**Tellurium vacancies: maximum shift of a host atom and outward shift of the neighbours from calculation**

The values in the table are the maximum shift of a host atom and outward shift of the neighbours of 9 tellurium vacancies, each calculated with MACE-MPA-0 in MACE.

```
crystal,crystal structure,defect,max. shift of a host atom (Å),mean outward shift of neighbours (Å)
Sb2Te3,Immm,"Te vacancy (site 1 of 4), cell of 29 atoms",1.7,-0.7
MgTe,wurtzite,"Te vacancy, cell of 35 atoms",0.6,-0.6
B2TeS2,–,"Te vacancy, sheet, cell of 34 atoms",0.3,-0.3
Ge3Sb2Te3Se3,Cm,"Te vacancy (next to 2 Ge and 3 Sb), cell of 32 atoms",1.6,-0.3
ZrTe5,–,"Te vacancy (next to 4 Te and 2 Zr), sheet, cell of 35 atoms",0.1,0.0
MgZnCdTe3,P3m1,"Te vacancy (next to 1 Cd and 3 Zn), cell of 23 atoms",1.5,0.0
BiSbTe3,–,"Te vacancy (next to 1 Bi and 2 Sb), sheet, cell of 19 atoms",0.2,0.0
Pt3Te5Se,R3,"Te vacancy (site 2 of 3), cell of 35 atoms",0.1,0.1
Hf4Te4SeS3,–,"Te vacancy (site 2 of 2), sheet, cell of 35 atoms",0.3,0.3
```

Among these crystals, the Te vacancy in Hf4Te4SeS3 had the largest outward shift of the neighbours, at 0.3 Å, and the Te vacancy in Sb2Te3 the smallest, at −0.7 Å. Broadly, the crystals with the larger maximum shifts of a host atom were those with the smaller outward shifts of the neighbours. A counterexample came from the Te vacancy in Hf4Te4SeS3 and the Te vacancy in ZrTe5: with 0.3 Å the maximum shift of a host atom of the Te vacancy in Hf4Te4SeS3 was larger than the 0.1 Å of the Te vacancy in ZrTe5, but its outward shift of the neighbours of 0.3 Å was larger than 0.0 Å. The expected order also failed to hold for the Te vacancy in MgZnCdTe3 and the Te vacancy in B2TeS2. It was the Te vacancy in MgZnCdTe3 that had the larger maximum shift of a host atom, 1.5 Å against 0.3 Å, but the outward shift of the neighbours of the Te vacancy in MgZnCdTe3 was larger, 0.0 Å against −0.3 Å for the Te vacancy in B2TeS2. Averaged over the 3 crystals that contain selenium, the outward shift of the neighbours came to 0.0 Å. For the others it was −0.3 Å.